Band gap and lattice parameter a for a set of crystals of space group P-4m2 that contain tellurium

The table below gives calculated values of the band gap and lattice parameter a for 8 crystals of space group P-4m2 that contain tellurium. All calculations used PBE+D3(BJ) as implemented in GPAW 26.7.0.

\begin{tabular}{lrr}
\hline
crystal & band gap (eV) & a (Å) \\
\hline
MgCdTe2 & 1.56 & 4.5724 \\
Zn2TeSe & 1.02 & 4.1582 \\
Cd2TeSe & 0.51 & 4.4645 \\
Pb2TeSe & 0.28 & 5.0222 \\
InCuTe2 & 0.00 & 4.2739 \\
CuBiTe2 & 0.00 & 4.7608 \\
YCuTe2 & 0.00 & 4.9451 \\
Hg2TeSe & 0.00 & 4.5145 \\
\hline
\end{tabular}

No clear relation between band gap and lattice parameter a is apparent in this table. Moving down the group in the series Zn2TeSe 4.1582 Å, Cd2TeSe 4.4645 Å, Hg2TeSe 4.5145 Å, the lattice parameter a rises at every step. Of all entries, Pb2TeSe has the largest lattice parameter a (5.0222 Å) and Zn2TeSe the smallest (4.1582 Å).